Computed longitudinal speed of sound, shear modulus and basal-plane Drude plasma energy of crystals of two elements

This table covers 20 crystals of two elements. The longitudinal speed of sound, shear modulus and basal-plane Drude plasma energy shown for each were calculated with PBEsol, with VASP as the code.

```
crystal            longitudinal speed of sound (km/s)  shear modulus (GPa)  basal-plane Drude plasma energy (eV)
ScB2 (P6/mmm)                                  11.216               202.35                                  5.82
NbW2 (I4/mmm)                                   5.284               122.99                                  7.33
Ta2Be (I4/mcm)                                  4.964               114.65                                  3.89
Ni2B (I4/mcm)                                   7.160               112.55                                  4.60
Pd3Mo (I4/mmm)                                  5.682               104.49                                  5.37
Nb2Mo3 (I4/mmm)                                 6.162                96.88                                  7.56
Cu2Ir (CdI2 type)                               5.054                96.21                                  6.96
Cu2Mo (P6/mmm)                                  5.816                90.15                                  4.49
TiCu (P4/nmm)                                   5.949                68.31                                  4.64
ScS (NiAs type)                                 7.356                67.63                                  3.72
LiPt (WC type)                                  4.066                57.32                                  8.07
Al2Cu (P-3m1)                                   6.298                57.13                                  8.28
Hf2Hg (I4/mmm)                                  3.611                49.56                                  4.32
In3Rh2 (P-3m1)                                  4.500                47.88                                  5.65
AlAg (R-3m)                                     4.782                39.99                                  8.55
YTe (WC type)                                   4.303                38.44                                  3.74
Li3Ga2 (R-3m)                                   4.978                36.47                                  5.87
AlAg (NiAs type)                                4.596                30.55                                  7.27
Al3Ni (P-6m2)                                   5.865                25.99                                  6.46
AgO (P4_2/mmc)                                  4.347                10.45                                  3.02
```

The basal-plane Drude plasma energy does not follow the longitudinal speed of sound in any obvious way here. For Ta2Be the longitudinal speed of sound is 4.964 km/s and for Cu2Ir it is 5.054 km/s, which is nearly the same. The basal-plane Drude plasma energies differ clearly, though, at 3.89 eV and 6.96 eV.